Gallium vacancies and their calculated defect formation energy, maximum shift of a host atom and outward shift of the neighbours

For 12 gallium vacancies the table gives defect formation energy, maximum shift of a host atom and outward shift of the neighbours. The numbers were calculated with MACE-MPA-0, run in MACE.

| crystal | crystal structure | defect | defect formation energy (eV) | max. shift of a host atom (Å) | mean outward shift of neighbours (Å) |
|---|---|---|---|---|---|
| CaGa2O4 | spinel | Ga vacancy, cell of 27 atoms | 7.91 | 0.4 | 0.30 |
| Ga2CdO4 | spinel | Ga vacancy, cell of 27 atoms | 8.72 | 0.3 | 0.26 |
| YGaO3 | R32 | Ga vacancy, cell of 39 atoms | 6.55 | 1.2 | 0.19 |
| GaAl3N4 | R-3m | Ga vacancy, cell of 31 atoms | 3.35 | 0.1 | 0.10 |
| Al3Ga3Fe2 | P2/m | Ga vacancy (site 1 of 3), cell of 31 atoms | 1.85 | 0.3 | 0.04 |
| AlGa5P6 | Pm | Ga vacancy (site 5 of 5), cell of 23 atoms | 2.83 | 0.2 | -0.16 |
| LiGa4Ru | P4/mmm | Ga vacancy, cell of 23 atoms | 1.12 | 1.3 | -0.21 |
| AlGa7As8 | Cm | Ga vacancy (site 1 of 5), cell of 31 atoms | 2.48 | 0.3 | -0.25 |
| AlGa4Sb5 | R3m | Ga vacancy (site 2 of 4), cell of 29 atoms | 1.47 | 0.3 | -0.27 |
| AlGa2As3 | P3m1 | Ga vacancy (site 1 of 2), cell of 23 atoms | 2.63 | 0.3 | -0.27 |
| GaIn3Sb2As2 | R3m | Ga vacancy, cell of 31 atoms | 1.44 | 0.3 | -0.28 |
| LiGaTe2 | P-4m2 | Ga vacancy, cell of 31 atoms | 2.79 | 0.3 | -0.31 |

As the outward shift of the neighbours goes up, the defect formation energy mostly goes up with it. The Ga vacancy in LiGa4Ru breaks this: its outward shift of the neighbours is larger than that of the Ga vacancy in LiGaTe2, -0.21 Å against -0.31 Å, yet its defect formation energy is lower, 1.12 eV against 2.79 eV. Looking at defect formation energy, the range runs from 1.12 eV for the Ga vacancy in LiGa4Ru up to 8.72 eV for the Ga vacancy in Ga2CdO4. Averaged over the 3 crystals that contain oxygen, the defect formation energy is 7.73 eV, against 2.22 eV for the rest.